**The product of resistivity and mean free path and volume per atom of crystals of space group R3m that contain carbon**

The 18 crystals of space group R3m that contain carbon in the table below are compared by their product of resistivity and mean free path and volume per atom, which were computed with GPAW at the PBEsol level.

| crystal | resistivity × mean free path (×10⁻¹⁶ Ω m²) | volume per atom (Å³) |
|---|---|---|
| MoSiC2 | 19.06 | 11.480 |
| TaGeC2 | 15.84 | 13.149 |
| TaSiC2 | 15.13 | 12.196 |
| NbSiC2 | 13.83 | 12.129 |
| TiTaC2 | 13.60 | 13.346 |
| Nb2GaC | 13.15 | 14.106 |
| V2GaC | 12.78 | 11.665 |
| NbVCS | 12.22 | 12.384 |
| NbVBC | 10.96 | 10.352 |
| GaMo2C | 10.76 | 12.924 |
| NbVPC | 10.66 | 12.300 |
| TaNbC2 | 10.51 | 13.757 |
| TiTaC | 10.10 | 13.274 |
| TaWC | 9.25 | 12.965 |
| ZrTaCN | 9.20 | 11.417 |
| TaNbCN | 8.55 | 10.815 |
| WMoC | 8.32 | 12.185 |
| NbWC | 8.07 | 12.980 |

There is no clear link between the volume per atom and the product of resistivity and mean free path in the data collected here. The crystals NbSiC2 and WMoC show that a similar volume per atom does not mean a similar product of resistivity and mean free path, since their volume per atom values are 12.129 Å³ and 12.185 Å³ but their product of resistivity and mean free path values are 13.83 ×10⁻¹⁶ Ω m² and 8.32 ×10⁻¹⁶ Ω m².